## Comparing band gap and ionisation energy in films that contain selenium

Each row of the table is one of 9 films that contain selenium, and the columns give the band gap and ionisation energy. These numbers were not measured but calculated, with LDA in CP2K. The atomic positions and cell shapes come from an earlier relaxation with PBEsol.

```
crystal,crystal structure,film,band gap (eV),ionisation energy (eV)
Te8Se(100),C2,7.4 Å,0.78,5.09
Pb5TeSe4(11-20),R-3m,8.7 Å,0.90,4.98
Pb2TeSe(110),Pmc2_1,6.4 Å,0.95,4.80
Sb4Te3Se3(010),C2/m,4.1 Å,1.00,4.76
Zn5Se2S3(100),C2,13.0 Å,1.28,5.70
MgCd2Se3(100),I-4m2,4.3 Å,2.15,6.05
ZnCd3Se4(11-20),P3m1,4.2 Å,2.30,6.06
Zn3Cd2SeS4(11-20),R3m,4.0 Å,2.31,6.09
MgCdSeS(11-20),R3m,4.2 Å,2.57,6.36
```

Among these crystals, the ionisation energy is highest for MgCdSeS(11-20), where it reaches 6.36 eV. It is lowest for Sb4Te3Se3(010), at 4.76 eV. There is a tendency in the table: where the ionisation energy is higher, the band gap is usually larger as well. It is a tendency, not a strict law, so some crystals may not follow it. We can see an exception when we compare Te8Se(100) with Sb4Te3Se3(010). Te8Se(100) has the higher ionisation energy (5.09 eV against 4.76 eV), and yet its band gap of 0.78 eV is smaller than the 1.00 eV of Sb4Te3Se3(010). It helps to compare groups. Among the 4 crystals that contain tellurium, the ionisation energy averages 4.91 eV, whereas the remaining crystals average 6.05 eV.